For 10 crystals that contain bismuth, the table reports the band gaps, computed at the PBE level in CP2K. Structural relaxation was carried out separately, with r2SCAN, before the properties were computed. The mean atomic mass is determined by the formula and is therefore independent of the method used.

```
crystal	mean atomic mass (u)	band gap (eV)
Ca2NbBiO6 (Amm2)	48	3.2
InCu3AgBi (P-6m2)	104	0.0
Li2NbBiO6 (P4/m)	41	0.0
MgHgBi (P4/nmm)	145	0.0
Pb2Bi2O7 (Fd-3m)	86	0.0
WBi2O6 (Cmce)	78	0.8
NbSi2BiO8 (I-4m2)	41	1.0
CuBiF4 (R-3m)	58	0.7
Bi2O3 (R-3c)	93	2.1
ZrCoBi (half-Heusler)	120	1.0
```

The mean atomic mass does not follow the band gap in any evident way within this set.